## Calculated band gap and electron affinity for single layers that contain tellurium

This entry covers 8 single layers that contain tellurium. Their band gap and electron affinity come from LAK calculations run in VASP 6.6.1. Each crystal structure had first been relaxed with r2SCAN, and these calculations build on that.

```json
[
  {"crystal": "Mo2TeS3", "band gap (eV)": 1.6, "electron affinity (eV)": 4.0},
  {"crystal": "Mo2TeSe2S", "band gap (eV)": 1.5, "electron affinity (eV)": 3.9},
  {"crystal": "PbBi2Te4", "band gap (eV)": 1.4, "electron affinity (eV)": 4.1},
  {"crystal": "In4Te2SeS", "band gap (eV)": 1.9, "electron affinity (eV)": 4.0},
  {"crystal": "Mo2TeSe3", "band gap (eV)": 1.5, "electron affinity (eV)": 3.8},
  {"crystal": "PbSb2Te4", "band gap (eV)": 1.0, "electron affinity (eV)": 4.1},
  {"crystal": "Pb3Bi2Sb4Te12", "band gap (eV)": 1.2, "electron affinity (eV)": 4.0},
  {"crystal": "BiAs5Te7Se2", "band gap (eV)": 0.6, "electron affinity (eV)": 4.4}
]
```

Looking at the electron affinity, Mo2TeSe3 is at the low end of the table with 3.8 eV and BiAs5Te7Se2 at the high end with 4.4 eV. Crystals with a larger band gap mostly have a smaller electron affinity. It does not hold for In4Te2SeS and Mo2TeSe3. Here the crystal with the larger band gap, In4Te2SeS (1.9 eV against 1.5 eV), is also the one whose electron affinity is larger (4.0 eV against 3.8 eV). The 3 crystals that contain molybdenum have a mean electron affinity of 3.9 eV, the others one of 4.1 eV.